We calculated the volume per atom, formation energy and density for 14 crystals that contain gold with r2SCAN+rVV10 in the unnamed code, and the results are listed below.

```
crystal      structure  volume per atom (Å³)  formation energy (eV/atom)  density (g/cm³)
Lu3ScAu4Sn4      P-43m                23.311                       -0.89             10.9
CuAgAuSn          Pmmm                17.055                        0.04             11.9
InAu4            P-6m2                18.282                        0.02             16.4
LiAu8           I4/mmm                16.731                       -0.15             17.5
In3Ni2Au          Cmmm                18.440                       -0.22              9.9
AuPt           WC type                16.148                        0.05             20.2
AuRhSn2          P-3m1                20.367                       -0.35             11.0
Ni5AuSn6           R-3                17.667                       -0.22              9.4
NiAuF6              P3                12.054                       -1.50              6.4
GaAu5P          P4/mmm                17.524                        0.11             14.7
AuSn2             R-3m                24.633                       -0.06              9.8
NiAuSn2          P-3m1                19.264                       -0.22             10.6
AuPd5C2             C2                13.350                        0.25             11.7
InAuO2        P6_3/mmc                14.565                       -1.20              9.8
```

As a general tendency, the density is higher where the formation energy is higher. The trend is not followed by AuSn2 and AuRhSn2. The formation energy of AuSn2 is higher (-0.06 eV/atom, against -0.35 eV/atom for AuRhSn2), while the density of AuSn2, at 9.8 g/cm³, is lower than the 11.0 g/cm³ of AuRhSn2.

Likewise, AuPd5C2 has a higher formation energy than LiAu8 (0.25 eV/atom and -0.15 eV/atom), and still its density (11.7 g/cm³) is lower than that of LiAu8 (17.5 g/cm³). Of all the crystals in the table, AuPt has the highest density, 20.2 g/cm³, and NiAuF6 has the lowest, 6.4 g/cm³. On average, the density is 9.1 g/cm³ for the 4 crystals that contain nickel and 13.4 g/cm³ for the remaining ones.